What follows is a table of minimum direct gap and effective electron mass for 7 crystals of space group R3m that contain sulfur, computed with r2SCAN in VASP. The crystal structures themselves had been relaxed beforehand with a different method, PBE. Unlike the other columns, the mean atomic mass is simply worked out from the formula and is not a computed result.

```
crystal     minimum direct gap (eV)  mean atomic mass (u)  electron mass (mₑ)
LaTlSeS                         2.8                113.58               1.013
YTlSeS                          2.7                101.08               1.121
LuTlSeS                         2.7                122.60               0.869
Mg3PbS4                         2.0                 51.04               0.826
SnPbTeS                         0.5                121.39               0.144
Ge3SnSe3S                       0.5                 75.70               0.435
Cd3Hg2SeS4                      0.4                 94.56               0.056
```

The minimum direct gap is largest for LaTlSeS (2.8 eV) and smallest for Cd3Hg2SeS4 (0.4 eV). On the whole, the effective electron mass goes up with the minimum direct gap: where the minimum direct gap is larger, the effective electron mass is mostly larger too. An example that does not fit is LaTlSeS, whose minimum direct gap of 2.8 eV is larger than the 2.7 eV of YTlSeS, while its effective electron mass, at 1.013 mₑ, is smaller than the 1.121 mₑ of YTlSeS. Averaged over the 3 crystals that contain thallium, the minimum direct gap is 2.7 eV. For the remaining crystals the mean is 0.8 eV.